**Values of ionisation energy, electron affinity and minimum direct gap for films with (010) faces**

For each of 11 films with (010) faces, the table gives the ionisation energy, electron affinity and minimum direct gap as calculated with PBE0@PBE in GPAW 26.7.0. All calculations use structures previously relaxed with PBEsol.

| crystal | crystal structure | film | ionisation energy (eV) | electron affinity (eV) | minimum direct gap (eV) |
|---|---|---|---|---|---|
| ZnCd3HgTe5(010) | Cm | 4.5 Å | 6.09 | 2.812 | 3.3 |
| SiGe(010) | Cm | 5.9 Å, H-capped | 5.45 | 2.661 | 2.8 |
| ZrHfO4(010) | Pc | 5.0 Å | 8.78 | 2.836 | 6.1 |
| BaCl2(010) | Pnma | 7.0 Å | 8.46 | 1.169 | 7.3 |
| Na2CdSnSe4(010) | C2/m | 6.0 Å | 5.53 | 3.242 | 2.3 |
| BiSbTe2S(010) | Pm | 14.7 Å | 5.45 | 3.937 | 1.6 |
| Ga3InP4(010) | Cm | 3.9 Å | 6.31 | 3.091 | 3.5 |
| GaAlN2(010) | Pmc2_1 | 10.9 Å | 7.08 | 2.792 | 4.4 |
| AlGa2AsP2(010) | Imm2 | 7.8 Å | 6.12 | 3.610 | 3.1 |
| Rb2K3Cl5(010) | C2/m | 5.3 Å | 6.96 | 0.762 | 6.2 |
| TaAlO4(010) | Pbcn | 11.3 Å | 8.72 | 2.673 | 6.1 |

Of the crystals listed, BaCl2(010) has the largest minimum direct gap (7.3 eV) and BiSbTe2S(010) the smallest (1.6 eV). Crystals with a higher ionisation energy tend to have a larger minimum direct gap. A deviation: ZrHfO4(010) has ionisation energy 8.78 eV and minimum direct gap 6.1 eV, while BaCl2(010) has ionisation energy 8.46 eV and minimum direct gap 7.3 eV. Although the ionisation energy of ZrHfO4(010) is higher, its minimum direct gap is smaller.